# Calculated band gaps for crystals of four elements

We calculated band gaps for 13 crystals of four elements. The method was LDA and the program was GPAW 26.7.0. The results are collected in the table below. The atomic positions and cell shapes had already been relaxed with PBEsol. The present calculations start from those structures. One column needs no calculation at all. The mean atomic mass comes straight from the chemical formula.

```
crystal,structure,band gap (eV),mean atomic mass (u)
BaSrTe2O6,Pm,2.13,57.61
SrCaSn2O6,P4/mmm,1.45,46.11
LiFeAgTe2,C2/m,0.00,85.17
AlInSbAs,P3m1,0.00,84.62
Sr2CaWO6,Fm-3m,2.72,49.52
SiGePb2O8,Cmm2,0.00,53.59
RbLiTa2O6,Fm-3m,2.08,55.03
Sr2FeWSe6,Fm-3m,0.00,88.88
BaCaZr2O6,Amm2,3.31,45.59
CsCdAs3O6,R3,2.42,51.46
ZrHfAlN3,Imm2,0.00,56.45
La2TiInO6,R-3,0.00,53.65
LiLaTi2O6,Amm2,2.33,33.76
```

For the band gap, a mean of 1.83 eV holds for the 9 crystals that contain oxygen, and a mean of 0.00 eV for the others. Most crystals with a larger band gap have a lower mean atomic mass. This is a tendency, not a strict rule. Not every pair fits. Compare BaSrTe2O6 (band gap 2.13 eV, mean atomic mass 57.61 u) with SiGePb2O8 (band gap 0.00 eV, mean atomic mass 53.59 u). The band gap is larger for BaSrTe2O6, and yet the mean atomic mass is higher.